### A table of calculated band gaps for crystals that contain mercury

The table lists the band gaps of 8 crystals that contain mercury, calculated with r2SCAN in VASP. All calculations used structures previously relaxed with PBEsol. The mean atomic mass was not a result of the calculations but followed from the chemical formula.

```
crystal	structure	band gap (eV)	mean atomic mass (u)
HgPbSeS	Pmm2	0.000	130
LiHgTe	Pnma	0.000	112
CaHg2Sb2	I4/mmm	0.000	137
Zn4Hg4Te5S3	P3m1	0.000	112
MgHg3Te4	Cm	0.242	142
ZnCdHg2Te4	P-42m	0.447	136
Cd3HgTe4	Pm	0.773	131
MgHgS2	P-4m2	1.563	72
```

A close match in mean atomic mass between HgPbSeS (130 u) and Cd3HgTe4 (131 u) was not reflected in the band gap, which was 0.000 eV and 0.773 eV, respectively. The values gave no indication of a clear link between the mean atomic mass and the band gap.